Crystals of two elements: Grüneisen parameter, mean nearest-neighbour distance and heat capacity at 300 K

Using VASP and PBEsol, the Grüneisen parameter, mean nearest-neighbour distance and heat capacity at 300 K were calculated for 12 crystals of two elements. The results are tabulated below.

```
crystal,structure,Grüneisen parameter at 300 K,mean nearest-neighbour distance (Å),isobaric heat capacity at 300 K (J/(K·mol of atoms))
Sr2Bi,I4/mmm,1.500,3.402,25.27
SrMg2,P6_3/mmc,1.318,3.321,25.16
CaIr2,cubic Laves,2.407,2.801,25.08
NaPt2,cubic Laves,1.767,2.795,24.52
SrSi2,P4_332,1.294,2.662,22.83
YNi2,cubic Laves,1.767,2.643,24.48
CuPt,R-3m,2.272,2.636,24.64
Al3Rh,P-6m2,1.834,2.606,23.41
TiSe,WC type,1.537,2.571,23.08
Be5Pt,F-43m,1.593,2.217,17.10
BAs,wurtzite,0.788,2.063,17.20
Al2O3,R-3c,1.324,1.862,16.15
```

Among the crystals listed, Sr2Bi has the largest mean nearest-neighbour distance, at 3.402 Å, while Al2O3 has the smallest, at 1.862 Å. There is a general tendency for the heat capacity at 300 K to increase along with the mean nearest-neighbour distance, with some departures from it. The trend does not hold for SrSi2 and CuPt. Although the mean nearest-neighbour distance of SrSi2 is larger (2.662 Å compared with 2.636 Å), its heat capacity at 300 K of 22.83 J/(K·mol of atoms) is lower than the 24.64 J/(K·mol of atoms) of CuPt.